Crystals of three elements: Poisson's ratio and elastic constant C13

For 13 crystals of three elements, we calculated the Poisson's ratio and elastic constant C13 with PBEsol in VASP, and the results are listed in the table.

```
crystal            Poisson's ratio  C13 (GPa)
LiTaF6 (R-3)               -0.0552        2.0
LiBiO3 (R3c)                0.2208       62.5
HfCrC2 (P4/mmm)             0.2251      105.8
BaTiS3 (P4mm)               0.2752       46.4
GaInBi2 (P-4m2)             0.3181       31.5
AlGaSe3 (R32)               0.3217       43.5
Ti2Si3C5 (R3m)              0.3263      104.8
NaAuTe (P6_3/mmc)           0.3334       12.6
MgHg2Te3 (I-4m2)            0.3534       34.1
AlAgCl4 (P-42c)             0.3538        9.0
CoIrSi4 (P4/mmm)            0.3602      167.9
AlAgS2 (R-3m)               0.3719       42.5
AgTcO4 (I4_1/a)             0.4009       49.4
```

The Poisson's ratio and the elastic constant C13 of these crystals do not follow each other in any clear way. If we sort the table by elastic constant C13, CoIrSi4 comes out on top with 167.9 GPa and LiTaF6 at the bottom with 2.0 GPa. The Poisson's ratio hardly differs between MgHg2Te3 (0.3534) and CoIrSi4 (0.3602). The elastic constant C13, on the other hand, does: 34.1 GPa against 167.9 GPa.